Results for crystals of space group Pmm2 that contain germanium: lattice parameter a and formation energy

Listed here are the lattice parameter a and formation energy of 7 crystals of space group Pmm2 that contain germanium. Each value was computed with AM05 in VASP.

```json
[
  {"crystal": "SiGe7", "a (Å)": 4.01, "formation energy (eV/atom)": 0.01},
  {"crystal": "CoNiSiGe", "a (Å)": 2.94, "formation energy (eV/atom)": -0.39},
  {"crystal": "Ge7Pb", "a (Å)": 4.12, "formation energy (eV/atom)": 0.10},
  {"crystal": "GeSnPbC", "a (Å)": 3.58, "formation energy (eV/atom)": 0.83},
  {"crystal": "SnGeSiC", "a (Å)": 3.14, "formation energy (eV/atom)": 0.42},
  {"crystal": "Ge7Sn", "a (Å)": 4.11, "formation energy (eV/atom)": 0.02},
  {"crystal": "TaGeSnC", "a (Å)": 3.24, "formation energy (eV/atom)": 0.60}
]
```

Knowing the lattice parameter a of a crystal here says little about its formation energy. Of these crystals, 3 contain carbon. Their mean lattice parameter a is 3.32 Å, against 3.79 Å for the others.